## Volume per atom, effective electron mass and band gap computed for crystals that contain scandium

Below are the volume per atom, effective electron mass and band gap of 7 crystals that contain scandium. The calculations used PBEsol as implemented in CP2K.

| crystal | structure | volume per atom (Å³) | electron mass (mₑ) | band gap (eV) |
|---|---|---|---|---|
| ScTaNbAlO8 | Cm | 12.75 | 1.2 | 3.3 |
| ScNbO4 | I4_1/a | 10.79 | 1.8 | 3.3 |
| SrSc2HfO6 | P4/mmm | 12.39 | 0.6 | 1.7 |
| ScAl2GaS6 | R3 | 18.38 | 0.5 | 1.4 |
| LuScS3 | R-3c | 22.74 | 0.7 | 1.4 |
| Sc3AlIn2N6 | Pmm2 | 11.37 | 0.4 | 1.1 |
| ScGa2BP4 | Pm | 19.10 | 0.5 | 0.5 |

The effective electron mass and the band gap tend to rise together: a larger effective electron mass usually comes with a larger band gap. LuScS3 and SrSc2HfO6 go against this tendency. LuScS3 has the larger effective electron mass (0.7 mₑ against 0.6 mₑ), yet its band gap is smaller: 1.4 eV against 1.7 eV. ScNbO4 has the largest effective electron mass in the table, 1.8 mₑ, and Sc3AlIn2N6 has the smallest effective electron mass, 0.4 mₑ. For the 3 entries that contain oxygen, the mean effective electron mass comes to 1.2 mₑ. The other entries average 0.5 mₑ.

Measured band gaps are usually larger than those calculated with PBEsol.